### Ionisation energy, electron affinity and band gap across a set of films with (11-20) faces

For 7 films with (11-20) faces, the table gives the ionisation energy, electron affinity and band gap obtained from SCAN calculations in VASP. Relaxation of the crystal structures had been done beforehand with PBE.

```
crystal            crystal structure    film  ionisation energy (eV)  electron affinity (eV)  band gap (eV)
Al2In3As4P(11-20)                R3m   6.3 Å                   5.370                     4.7          0.701
CdHgTeSe(11-20)                  R3m   6.8 Å                   5.453                     4.3          1.192
Mg2PBr(11-20)                    R3m  12.7 Å                   5.314                     3.9          1.365
Al2PN(11-20)                    P3m1   7.0 Å                   5.556                     3.6          1.927
MgZnSeS(11-20)                  P3m1  10.1 Å                   6.284                     3.4          2.916
BN(11-20)                   wurtzite  10.2 Å                   6.980                     2.4          4.544
CsNaCl2(11-20)                  R-3m   4.4 Å                   6.226                     0.9          5.304
```

Crystals with a larger electron affinity mostly have a lower ionisation energy. Compare Al2In3As4P(11-20) and Mg2PBr(11-20). Although the electron affinity of Al2In3As4P(11-20) is larger (4.7 eV against 3.9 eV), its ionisation energy (5.370 eV) is higher than the 5.314 eV of Mg2PBr(11-20).

Of the entries, 3 contain phosphorus, and their mean ionisation energy is 5.413 eV, compared with 6.236 eV for the remaining crystals. The ionisation energy ranges from 5.314 eV for Mg2PBr(11-20) to 6.980 eV for BN(11-20).